**Calculated band gap, density of states near the Fermi level, surface energy and mean nearest-neighbour distance for films that contain nitrogen**

This update covers 7 films that contain nitrogen, with the band gap, density of states near the Fermi level, surface energy and mean nearest-neighbour distance of each calculated with r2SCAN in VASP 6.6.1.

\begin{tabular}{lrrrrrr}
\hline
crystal & crystal structure & film & band gap (eV) & DOS within 0.2 eV of the Fermi level (states/eV per atom) & surface energy (J/m²) & mean nearest-neighbour distance (Å) \\
\hline
HfTiN2(10-10) & P-3m1 & 6.2 Å & 0.0 & 0.482 & 2.721 & 2.034 \\
TaNb2CN2(110) & I4mm & 4.4 Å & 0.0 & 0.471 & 1.322 & 2.141 \\
ZrTiN2(11-20) & P-6m2 & 7.6 Å & 0.0 & 0.447 & 2.570 & 2.074 \\
SrCaN(110) & P2/m & 6.3 Å & 0.0 & 0.373 & 0.593 & 2.372 \\
ZrHfN2(010) & Pmmn & 6.8 Å & 0.0 & 0.324 & 1.627 & 2.197 \\
Hf6CN5(100) & C2/m & 20.3 Å & 0.0 & 0.253 & 1.538 & 2.219 \\
Au4IN(100) & I-4m2 & 14.4 Å & 0.0 & 0.105 & 0.466 & 2.205 \\
\hline
\end{tabular}

As a rough rule here, the larger the mean nearest-neighbour distance, the lower the surface energy. A case that breaks the pattern is SrCaN(110) next to Au4IN(100). Its mean nearest-neighbour distance is larger, 2.372 Å compared with 2.205 Å, and still its surface energy is higher, 0.593 J/m² compared with 0.466 J/m². Of the crystals in the table, SrCaN(110) has the largest mean nearest-neighbour distance, at 2.372 Å, and HfTiN2(10-10) the smallest, at 2.034 Å. With a mean nearest-neighbour distance of 2.197 Å for ZrHfN2(010) and 2.205 Å for Au4IN(100), the two are close, yet the surface energy is 1.627 J/m² for ZrHfN2(010) and 0.466 J/m² for Au4IN(100).